I computed density and volume per atom for 13 crystals of space group Pm with PET-MAD-S 1.6, using UPET. The results are in the table. The mean atomic mass is not a calculated result. It follows from the formula.

| crystal | density (g/cm³) | mean atomic mass (u) | volume per atom (Å³) |
|---|---|---|---|
| In3Ag3PbSb | 8.480 | 124.6 | 24.4 |
| CsRb3Ba4I12 | 4.257 | 123.1 | 48.0 |
| Cs3KAg2Sb2 | 4.647 | 112.1 | 40.1 |
| Sb4Te4SeS | 5.702 | 110.8 | 32.3 |
| ScTaAlAs | 7.797 | 82.0 | 17.5 |
| Al5Ga2InAs6P2 | 4.084 | 56.3 | 22.9 |
| Mg2ZnHgS4 | 4.055 | 55.4 | 22.7 |
| Si4Ge3C | 3.854 | 42.8 | 18.4 |
| Mg4TeS3 | 2.657 | 40.1 | 25.1 |
| Si5Ge2C | 3.439 | 37.2 | 18.0 |
| HfSi3Ge2N8 | 5.163 | 37.1 | 11.9 |
| Sc3GaN4 | 4.228 | 32.6 | 12.8 |
| Mg6AlB3S12 | 2.347 | 26.8 | 19.0 |

The density ranges from 2.347 g/cm³ for Mg6AlB3S12 to 8.480 g/cm³ for In3Ag3PbSb. The mean atomic mass and the density tend to rise together in this table. Compare Al5Ga2InAs6P2 and HfSi3Ge2N8. The mean atomic mass of Al5Ga2InAs6P2 is higher (56.3 u against 37.1 u), but its density, 4.084 g/cm³, is lower than that of HfSi3Ge2N8, 5.163 g/cm³. I note that Al5Ga2InAs6P2 has the heavier atoms and still the lower density. The reason is the space per atom, 22.9 Å³ for Al5Ga2InAs6P2 compared with 11.9 Å³ for HfSi3Ge2N8. The 3 crystals that contain magnesium have a mean density of 3.020 g/cm³. The others average 5.165 g/cm³.